For 15 crystals of space group P-3m1, the table gives the shear modulus, volume per atom and Poisson's ratio as calculated with r2SCAN in the unnamed plane-wave code.

```
crystal,shear modulus (GPa),volume per atom (Å³),Poisson's ratio
Eu3Te2S,29.0,31.7,0.210
Pb3SeS2,31.1,27.6,0.264
SnPb2S3,32.7,26.0,0.261
BaCd2P2,34.9,25.7,0.242
LaCd2Ge2,24.6,25.0,0.328
Cd3SeS2,36.8,21.2,0.296
PdPtSn2,39.5,20.2,0.361
Mg3P2,30.4,19.4,0.300
ScInCu2O4,44.3,13.2,0.361
LaLuAl2O6,67.5,12.4,0.330
ScGaCu2O4,54.2,11.8,0.347
ScAlCu2O4,60.4,11.3,0.336
Hf2TiCN2,188.8,11.2,0.213
Ga2InN3,126.2,10.4,0.258
Mg2TaO3,124.0,9.7,0.253
```

The shear modulus ranges from 24.6 GPa for LaCd2Ge2 to 188.8 GPa for Hf2TiCN2. In most cases, where the volume per atom is larger, the shear modulus is lower. Pb3SeS2 and LaCd2Ge2 depart from this pattern. The volume per atom is larger for Pb3SeS2 (27.6 Å³) than for LaCd2Ge2 (25.0 Å³), yet the shear modulus of Pb3SeS2, at 31.1 GPa, is higher than the 24.6 GPa found for LaCd2Ge2. Along ScAlCu2O4 60.4 GPa, ScGaCu2O4 54.2 GPa, ScInCu2O4 44.3 GPa, where a single element moves down its group, the shear modulus drops at every step.